Table of density of states near the Fermi level, distance to the site's neighbours and change in volume per atom for arsenic-doped crystals

The table lists density of states near the Fermi level, distance to the site's neighbours and change in volume per atom for 7 arsenic-doped crystals, calculated with r2SCAN in GPAW 26.7.0.

| crystal | crystal structure | defect | DOS within 0.4 eV of the Fermi level (states/eV per atom) | mean distance to neighbours (Å) | change in volume (%) |
|---|---|---|---|---|---|
| Si7Ge | R-3m | As-doped, cell of 32 atoms | 0.4 | 2.55 | 0.62 |
| CaSi2 | R-3m | As-doped, cell of 24 atoms | 0.2 | 2.52 | 0.00 |
| Ge | diamond | As-doped, cell of 32 atoms | 0.2 | 2.52 | 0.98 |
| MoSi4C5 | P3m1 | As-doped, cell of 40 atoms | 0.2 | 2.39 | 3.29 |
| Si4GeSn3 | P-43m | As-doped, cell of 32 atoms | 0.2 | 2.50 | 0.53 |
| Si3C | C2/m | As-doped, cell of 32 atoms | 0.1 | 2.04 | 4.38 |
| LiAlGe | half-Heusler | As-doped, cell of 48 atoms | 0.1 | 2.64 | -0.19 |

Crystals with a larger distance to the site's neighbours mostly have a smaller change in volume per atom. Compared with As-doped CaSi2, As-doped Si7Ge has the larger distance to the site's neighbours (2.55 Å against 2.52 Å), yet its change in volume per atom of 0.62 % is larger than the 0.00 % of As-doped CaSi2.

The 4 crystals that contain germanium have a mean distance to the site's neighbours of 2.55 Å, the others one of 2.32 Å. The distance to the site's neighbours ranges from 2.04 Å for As-doped Si3C to 2.64 Å for As-doped LiAlGe.